Here you find 14 crystals of space group P-62m. For each of them, the elastic constant C33 and shear modulus were calculated with PBEsol in the unnamed plane-wave code, and the table shows the results.

| crystal | C33 (GPa) | shear modulus (GPa) |
|---|---|---|
| YMgAg | 76.1 | 17 |
| TaW2N3 | 794.1 | 202 |
| BaF2 | 105.3 | 26 |
| BaI2 | 32.5 | 11 |
| Pd5Mo | 398.6 | 65 |
| TaPdSi | 306.9 | 105 |
| TiMoGe | 252.1 | 66 |
| AlFe6Ge2 | 210.7 | 43 |
| TiTaSi | 269.9 | 99 |
| TiRuGe | 250.0 | 83 |
| BaBr2 | 43.9 | 13 |
| NiRu2 | 548.5 | 138 |
| BaCl2 | 54.5 | 16 |
| Sc3Al3Ga2Ni | 177.6 | 79 |

On the whole, the shear modulus rises with the elastic constant C33: where the elastic constant C33 is higher, the shear modulus is mostly higher too. Pd5Mo and TiRuGe go against this tendency. The elastic constant C33 is 398.6 GPa for Pd5Mo and 250.0 GPa for TiRuGe, so it is higher for Pd5Mo, but the shear modulus of Pd5Mo is lower: 65 GPa compared with 83 GPa.